For 9 crystals that contain zinc, we calculated the longitudinal speed of sound, formation energy and shear modulus with PET-OMAD-S+D3(BJ), using UPET, and collect the results in the following table.

| crystal | longitudinal speed of sound (km/s) | formation energy (eV/atom) | shear modulus (GPa) |
|---|---|---|---|
| Zn3Cd2HgTe3Se3 (P31m) | 3.355 | -0.297 | 14.67 |
| ZnCd3Se4 (Pc) | 3.704 | -0.503 | 16.09 |
| ZnIn2Se4 (Aem2) | 3.455 | -0.503 | 21.38 |
| Mg3Zn4CdS8 (Pm) | 5.258 | -1.064 | 21.76 |
| MgZn5Se6 (Pmm2) | 4.346 | -0.691 | 24.62 |
| Zn3TeSe2 (P6_3mc) | 4.092 | -0.479 | 25.44 |
| ZnBeS2 (Pmc2_1) | 6.455 | -1.010 | 45.27 |
| ZnSiAsP (P-4) | 5.916 | -0.197 | 47.34 |
| Mg5ZnAl4N8 (P1) | 8.332 | -1.038 | 80.85 |

In most cases, a higher shear modulus goes together with a higher longitudinal speed of sound. The trend does not hold for Zn3TeSe2 and Mg3Zn4CdS8. Although Zn3TeSe2 has the higher shear modulus of the two (25.44 GPa against 21.76 GPa), its longitudinal speed of sound is lower than that of Mg3Zn4CdS8 (4.092 km/s against 5.258 km/s). The highest shear modulus in the table belongs to Mg5ZnAl4N8, with 80.85 GPa, and the lowest shear modulus to Zn3Cd2HgTe3Se3, with 14.67 GPa. For the 5 crystals that contain selenium, the mean shear modulus comes to 20.44 GPa. The other crystals give a mean of 48.80 GPa.